Crystals that contain gold, computed volume per atom, Fermi velocity, density of states at the Fermi level and formation energy

This table covers 8 crystals that contain gold. The columns give volume per atom, Fermi velocity, density of states at the Fermi level and formation energy, calculated with PBEsol in the unnamed plane-wave code.

| crystal | volume per atom (Å³) | mean Fermi velocity (×10⁵ m/s) | DOS at the Fermi level (states/eV per atom) | formation energy (eV/atom) |
|---|---|---|---|---|
| Ti3Au (Cu3Au type) | 16.227 | 1.9 | 1.716 | -0.28 |
| AuPd2 (CdI2 type) | 15.372 | 2.8 | 1.537 | -0.03 |
| VNiAu (Imm2) | 13.261 | 3.2 | 0.738 | -0.12 |
| In2Au (CdI2 type) | 22.462 | 11.2 | 0.341 | -0.12 |
| Cu2Au (CdI2 type) | 13.600 | 10.4 | 0.297 | 0.06 |
| Mg2AgAu (P4/mmm) | 17.426 | 12.2 | 0.270 | -0.43 |
| Cd2AgAu (Pmm2) | 18.154 | 13.3 | 0.252 | -0.14 |
| Zn2AgAu (P4/mmm) | 15.207 | 14.1 | 0.232 | -0.15 |

Ti3Au has the highest density of states at the Fermi level in the table, 1.716 states/eV per atom. The lowest density of states at the Fermi level belongs to Zn2AgAu, with 0.232 states/eV per atom. Crystals with a higher Fermi velocity mostly have a lower density of states at the Fermi level. In2Au and Cu2Au break the trend. The Fermi velocity is higher for In2Au (11.2 ×10⁵ m/s) than for Cu2Au (10.4 ×10⁵ m/s). The density of states at the Fermi level is higher for In2Au (0.341 states/eV per atom) than for Cu2Au (0.297 states/eV per atom). Of the crystals in the table, 3 contain silver. Mean density of states at the Fermi level of this group: 0.251 states/eV per atom. Mean density of states at the Fermi level of the others: 0.926 states/eV per atom.